**Calculated effective electron mass and effective hole mass of crystals of space group P6_3mc**

For 7 crystals of space group P6_3mc, the effective electron mass and effective hole mass were calculated in SIESTA at the PBE level and are listed below. Relaxation of the crystal structures had been carried out with PBEsol beforehand. The column for mean atomic mass follows from each formula and is not an output of the calculations.

| crystal | electron mass (mₑ) | mean atomic mass (u) | hole mass (mₑ) |
|---|---|---|---|
| LiAlPF | 0.14 | 20.97 | 0.288 |
| ZrSiC2 | 0.46 | 35.83 | 0.677 |
| VInC2 | 0.76 | 47.45 | 0.691 |
| NbInC2 | 0.47 | 57.94 | 0.632 |
| SnC | 0.10 | 65.36 | 0.229 |
| TaInC2 | 0.53 | 79.95 | 1.035 |
| HfC | 0.42 | 95.25 | 0.944 |

- As a general tendency, a larger effective electron mass goes with a larger effective hole mass in this table.
- Against the tendency, NbInC2 shows a larger effective electron mass than HfC (0.47 mₑ vs. 0.42 mₑ), while its effective hole mass is smaller (0.632 mₑ vs. 0.944 mₑ).
- Of all entries, VInC2 has the largest effective electron mass at 0.76 mₑ, while SnC has the smallest at 0.10 mₑ.
- Effective electron mass is not monotonic along the series VInC2 0.76 mₑ, NbInC2 0.47 mₑ, TaInC2 0.53 mₑ, although only a single element moves down its group.
- Averaged over the 3 crystals that contain indium, the effective electron mass is 0.59 mₑ, against 0.28 mₑ for the rest.